**Crystals of space group Pmmm: densities of states near the Fermi level**

We calculate the densities of states near the Fermi level of 9 crystals of space group Pmmm with PW91, using FLEUR, and collect the results in the table below. All structures come from a prior relaxation with PBEsol. The formula gives the mean atomic mass, so no calculation enters it.

```
crystal      mean atomic mass (u)  DOS within 0.2 eV of the Fermi level (states/eV per atom)
ZnSnB4                       37.9                                                      0.208
Hf2TiNbN4                    69.2                                                      0.391
AgSbS2                       73.4                                                      0.521
HfTi2TaSi4                   70.9                                                      0.566
Ti3Al5                       34.8                                                      0.579
Fe2CoNi2Pt3                 109.2                                                      0.618
NbCoRhRu                     89.0                                                      0.887
MnCoNi2                      57.8                                                      1.150
ScZrVMn                      60.5                                                      1.328
```

Across the table, mean atomic mass and density of states near the Fermi level vary without a clear pattern between them. The density of states near the Fermi level ranges from 0.208 states/eV per atom for ZnSnB4 to 1.328 states/eV per atom for ScZrVMn.